Using LDA in Quantum ESPRESSO 7.5, the formation energy and lattice parameter a were calculated for 14 crystals of space group P3m1 that contain nitrogen, and the results are tabulated below. Mean atomic masses are taken from the formulae, not from the calculations.

| crystal | formation energy (eV/atom) | a (Å) | mean atomic mass (u) |
|---|---|---|---|
| Ga3P2N | -0.303 | 3.605 | 47.5 |
| In3P2N | -0.049 | 3.891 | 70.1 |
| In3BN4 | -0.056 | 3.289 | 51.4 |
| ZrHfSiN3 | -1.502 | 2.954 | 56.6 |
| WMo3N4 | -0.795 | 2.818 | 66.0 |
| Al4GaInN6 | -1.255 | 3.160 | 31.4 |
| Al3PN2 | -1.040 | 3.267 | 23.3 |
| Sc3BN4 | -1.452 | 3.327 | 25.2 |
| ZrHf2Nb3N6 | -1.812 | 3.131 | 67.6 |
| Al3P2N | -0.671 | 3.577 | 26.2 |
| Al6SbAs3N2 | -0.399 | 3.717 | 44.7 |
| TaWN | -0.686 | 2.900 | 126.3 |
| Ga2InN3 | -0.522 | 3.258 | 49.4 |
| Al3Sb2N | -0.084 | 3.872 | 56.4 |

Of all the entries, In3P2N has the largest lattice parameter a, at 3.891 Å. The smallest lattice parameter a, 2.818 Å, is found for WMo3N4. The lattice parameter a and the formation energy broadly move together: crystals with a larger lattice parameter a generally have a higher formation energy. Compare Sc3BN4 with TaWN: the lattice parameter a is 3.327 Å against 2.900 Å, so larger for Sc3BN4, while the formation energy of Sc3BN4 is lower, -1.452 eV/atom against -0.686 eV/atom. In3BN4 (3.289 Å) and Al3PN2 (3.267 Å) differ little in lattice parameter a. Their formation energy, however, is -0.056 eV/atom and -1.040 eV/atom respectively. With one element replaced by the next one down its group each time, the lattice parameter a rises throughout: Al3P2N 3.577 Å, Ga3P2N 3.605 Å, In3P2N 3.891 Å. Crystals that contain phosphorus (4 in the table) average 3.585 Å in lattice parameter a, and the rest 3.243 Å.